Listed here are 11 crystals of space group C2 together with their mean nearest-neighbour distance, longitudinal speed of sound, density and shear modulus, as calculated in UPET at the PET-OMAD-S level.

| crystal | mean nearest-neighbour distance (Å) | longitudinal speed of sound (km/s) | density (g/cm³) | shear modulus (GPa) |
|---|---|---|---|---|
| Al3Ga6In2SbP12 | 2.385 | 5.237 | 3.9 | 27 |
| MgZnSi2Sb2As2 | 2.476 | 4.479 | 4.4 | 25 |
| Nb3AsP2 | 2.522 | 6.327 | 7.1 | 87 |
| Li2In4Bi2Se3S | 2.579 | 2.944 | 5.6 | 11 |
| Ta3Nb3PN5 | 2.203 | 6.812 | 11.1 | 171 |
| Ti2WSi5Ge | 2.524 | 6.881 | 6.6 | 114 |
| Ta3Nb3P4N2 | 2.384 | 6.193 | 9.6 | 111 |
| Cd2Sn2AsP3 | 2.539 | 4.412 | 5.1 | 29 |
| Li2Al2Te3Se | 2.523 | 3.494 | 4.0 | 13 |
| Al4GaIn5Sb8As2 | 2.655 | 3.899 | 5.1 | 23 |
| Si8GeSn3 | 2.437 | 5.503 | 3.9 | 36 |

Ti2WSi5Ge has the highest longitudinal speed of sound in the table, at 6.881 km/s, while Li2In4Bi2Se3S has the lowest, at 2.944 km/s. Where the shear modulus is higher, the longitudinal speed of sound is usually higher too, although the relation is not strict.

Ta3Nb3PN5 and Ti2WSi5Ge run against this trend. The shear modulus of Ta3Nb3PN5 is higher (171 GPa versus 114 GPa), while its longitudinal speed of sound is lower (6.812 km/s versus 6.881 km/s). The 3 crystals that contain niobium have a mean longitudinal speed of sound of 6.444 km/s. For the remainder the mean is 4.606 km/s. Calculations of this kind do not show whether all of these crystals can be made, and some exist only on paper.